Listed below are 8 films with (001) faces that contain indium with their work function and mean nearest-neighbour distance, calculated in GPAW at the PBEsol level.

| crystal | crystal structure | film | work function (eV) | mean nearest-neighbour distance (Å) |
|---|---|---|---|---|
| Mn2AlInGe2(001) | – | 12 Å, In at the surface | 4.63 | 2.56 |
| ScIn2Se3(001) | – | 8 Å, In at the surface | 4.31 | 2.73 |
| In(001) | – | 13 Å, In at the surface | 4.01 | 2.89 |
| AlIn4(001) | – | 13 Å, Al at the surface | 4.04 | 2.92 |
| In3Ag2(001) | – | 11 Å, Ag at the surface | 4.27 | 2.94 |
| InTe(001) | rock salt | 15.4 Å | 4.40 | 3.04 |
| InBi(001) | P4/nmm | 9.7 Å | 4.36 | 3.05 |
| In3Sn2(001) | – | 11 Å, Sn at the surface | 4.17 | 3.25 |

In the table, the work function of Mn2AlInGe2(001) (4.63 eV) is the largest, and that of In(001) (4.01 eV) the smallest. Ordering the crystals by mean nearest-neighbour distance gives no recognisable order in the work function.